# Change in volume per atom and distance to the site's neighbours of point defects in crystals that contain hafnium

UPET calculations with PET-OMat-S+D3(BJ) gave the change in volume per atom and distance to the site's neighbours of the 7 point defects in crystals that contain hafnium in the table.

```
crystal,crystal structure,defect,change in volume (%),mean distance to neighbours (Å)
ZrHfS4,P-3m1,"As-doped, cell of 24 atoms",0.15,2.694
ZrHf3S8,C2/m,6.25% As,0.28,2.687
ZrHf3O8,P-42m,"In-doped, cell of 48 atoms",1.35,2.114
Ba2HfTiO6,P4/mmm,"Sc-doped, cell of 40 atoms",1.54,2.111
ZrHfO4,C2/m,25% Sb,0.48,2.107
HfTi3O8,P2/m,6.25% N,0.88,2.060
ZrHfTi2O8,P2,"Nb-doped, cell of 24 atoms",2.47,1.967
```

In this table, a larger change in volume per atom usually comes with a smaller distance to the site's neighbours. Not every pair fits. Although the change in volume per atom of In-doped ZrHf3O8 is larger than that of ZrHfO4 with 25% Sb (1.35 %, 0.48 %), its distance to the site's neighbours, 2.114 Å, is larger than the 2.107 Å of ZrHfO4 with 25% Sb.